This table covers 6 films with (10-10) faces. For each, the electron affinity, ionisation energy and band gap were computed with revTPSS. VASP 6.6.1 was used. Before these calculations, the structures had been relaxed with PBE.

```
crystal,crystal structure,film,electron affinity (eV),ionisation energy (eV),band gap (eV)
BaLiBi(10-10),P-62m,7.3 Å,2.23,2.7,0.49
BN(10-10),wurtzite,6.6 Å,1.06,5.8,4.70
Si3Sn(10-10),P-3m1,"3.5 Å, H-capped",3.54,4.8,1.22
Sc2GaN3(10-10),P-3m1,8.2 Å,3.37,4.2,0.82
AlN(10-10),wurtzite,10.8 Å,2.91,5.6,2.73
NaS(10-10),P-62m,17.7 Å,3.24,3.8,0.58
```

The band gap and the ionisation energy give the same ranking of the crystals. Every position agrees. At the top of the range in band gap stands BN(10-10), with 4.70 eV. At the bottom stands BaLiBi(10-10), with 0.49 eV. The crystals that contain nitrogen number 3. A mean band gap of 2.75 eV is found for them, against 0.76 eV for the rest.